The 13 sheets that contain lead below are listed with their electron affinity and ionisation energy, computed by PBE in GPAW.

```
crystal    electron affinity (eV)  ionisation energy (eV)
PbBr2                         4.3                     7.0
MgPbO2                        2.1                     4.5
PbCl2                         4.3                     7.3
PtPbSe4                       5.3                     5.3
Pb2SeS                        3.1                     4.5
PbF2                          3.6                     7.0
Pb4TeSe3                      3.4                     4.5
PbSnS2                        3.2                     4.4
ZnPbTe2                       4.5                     5.5
Sn2Pb2S3O                     2.5                     4.3
PbBrCl                        4.3                     7.1
PbTe                          3.4                     4.6
SnPbI2Br2                     4.2                     6.2
```

Of the crystals listed, PtPbSe4 has the largest electron affinity (5.3 eV) and MgPbO2 the smallest (2.1 eV). The table shows a broad positive relation between ionisation energy and electron affinity: a higher ionisation energy usually accompanies a larger electron affinity. A deviation: PbF2 has ionisation energy 7.0 eV and electron affinity 3.6 eV, while PtPbSe4 has ionisation energy 5.3 eV and electron affinity 5.3 eV. Although the ionisation energy of PbF2 is higher, its electron affinity is smaller. A further exception is PbBr2. Its ionisation energy of 7.0 eV is higher than the 5.5 eV of ZnPbTe2, yet its electron affinity of 4.3 eV is smaller than the 4.5 eV of ZnPbTe2. Averaged over the 3 crystals that contain sulfur, the electron affinity is 2.9 eV. The average over the others is 3.9 eV.